The following table contains calculated ionisation energy, minimum direct gap and electron affinity for 14 films with (110) faces. The calculations were done with PBE in CP2K. Before these calculations, I relaxed all structures with PBEsol.

| crystal | crystal structure | film | ionisation energy (eV) | minimum direct gap (eV) | electron affinity (eV) |
|---|---|---|---|---|---|
| SiGeO4(110) | I4_1md | 4.3 Å | 8.6 | 3.19 | 5.5 |
| GeSnO4(110) | I4_1md | 4.6 Å | 8.2 | 2.00 | 6.2 |
| TaBO4(110) | I4_1/amd | 6.6 Å | 8.1 | 3.45 | 4.7 |
| Mg2P2O7(110) | C2/m | 5.0 Å | 7.3 | 4.53 | 2.8 |
| TiO2(110) | I4_1/amd | 5.3 Å | 7.2 | 2.90 | 4.3 |
| Ta2O5(110) | Cmmm | 7.4 Å | 6.6 | 3.50 | 3.9 |
| Cs2TiBr2Cl4(110) | Imm2 | 12.0 Å | 6.2 | 1.83 | 4.4 |
| ZnS(110) | zinc blende | 3.8 Å | 6.1 | 2.88 | 3.2 |
| TiSnSe4(110) | Imma | 7.8 Å | 5.7 | 0.28 | 5.4 |
| NaI(110) | rock salt | 11.3 Å | 5.5 | 3.19 | 2.3 |
| HgTe(110) | zinc blende | 9.2 Å | 4.8 | 0.67 | 4.1 |
| AlN(110) | rock salt | 21.5 Å | 4.5 | 1.29 | 3.2 |
| InBi(110) | zinc blende | 4.8 Å | 4.4 | 1.09 | 3.6 |
| YAl2N3(110) | Cmc2_1 | 5.0 Å | 3.4 | 1.78 | 1.6 |

- The ionisation energy and the minimum direct gap mostly rise together in this table: a higher ionisation energy usually goes with a larger minimum direct gap.
- The tendency does not hold for GeSnO4(110) and Ta2O5(110). The ionisation energy of GeSnO4(110) is higher (8.2 eV, against 6.6 eV for Ta2O5(110)). Its minimum direct gap is smaller (2.00 eV, against 3.50 eV).
- The 6 crystals that contain oxygen have a mean minimum direct gap of 3.26 eV, compared with 1.63 eV for the others.